Listed below are the calculated density and volume per atom of 13 crystals of space group P4/nmm that contain chlorine. The calculations were done with SevenNet-l3i5 in SevenNet. Unlike the other columns, the mean atomic mass does not come from the calculations but simply from the formula.

```
crystal,density (g/cm³),volume per atom (Å³),mean atomic mass (u)
LaClO,5.3,19.87,63
PbBrCl,5.6,31.90,108
LuClO,6.6,19.08,75
SnBrCl,4.2,30.50,78
TiBrCl,3.9,23.19,54
Ca2FeClO3,3.5,15.05,31
CaClF,2.9,17.78,32
SrClF,3.8,20.45,47
FeBrCl,4.3,21.90,57
SnClF,4.7,20.51,58
PbClF,6.9,21.12,87
Na2InH4ClO4,2.7,13.73,22
BaClF,4.4,24.34,64
```

The density is highest for PbClF (6.9 g/cm³) and lowest for Na2InH4ClO4 (2.7 g/cm³). Looking down the table, one sees that the mean atomic mass mostly follows the density: crystals with a higher density usually have a higher mean atomic mass. A comparison of LaClO with SnBrCl runs against this tendency: LaClO has a higher density (5.3 g/cm³ against 4.2 g/cm³), and yet its mean atomic mass, 63 u, is lower than the 78 u of SnBrCl. The lower density of SnBrCl comes from the room its atoms take up: the volume per atom is 30.50 Å³, while that of LaClO is 19.87 Å³. As density is mean atomic mass over volume per atom, this outweighs the heavier atoms of SnBrCl.